### Table of maximum atomic spin moment, density of states near the Fermi level and work function for films that contain tellurium

We calculate the maximum atomic spin moment, density of states near the Fermi level and work function of 9 films that contain tellurium with PBEsol, using GPAW, and collect the results below.

| crystal | crystal structure | film | max. spin moment of an atom (μB) | DOS within 0.2 eV of the Fermi level (states/eV per atom) | work function (eV) |
|---|---|---|---|---|---|
| MnCoTeC(100) | Pmn2_1 | 7.4 Å | 2.87 | 0.769 | 4.341 |
| Cr3Te2S(10-10) | – | 10 Å, S at the surface | 3.38 | 0.654 | 4.581 |
| FeTe2(010) | Pnnm | 15.4 Å | 1.46 | 0.620 | 4.790 |
| CrTe(10-10) | – | 10 Å, Te at the surface | 3.31 | 0.594 | 4.557 |
| Cr2SbTe(11-20) | P-6m2 | 6.0 Å | 3.13 | 0.573 | 4.416 |
| MnNiTe2(10-10) | P-3m1 | 13.9 Å | 3.52 | 0.541 | 4.673 |
| MnPdTe2(11-20) | P-3m1 | 8.3 Å | 3.44 | 0.494 | 4.665 |
| ZnCrTe2(11-20) | R-3m | 7.9 Å | 3.53 | 0.431 | 4.282 |
| RbMnTe2(100) | I-4m2 | 6.5 Å | 4.03 | 0.351 | 3.802 |

At 0.769 states/eV per atom, the density of states near the Fermi level of MnCoTeC(100) is the highest in the set. RbMnTe2(100) has the lowest, 0.351 states/eV per atom. A larger maximum atomic spin moment usually goes with a lower density of states near the Fermi level in this set. The trend fails for Cr3Te2S(10-10) against Cr2SbTe(11-20): Cr3Te2S(10-10) leads in maximum atomic spin moment (3.38 μB against 3.13 μB), but its density of states near the Fermi level is higher (0.654 states/eV per atom against 0.573 states/eV per atom).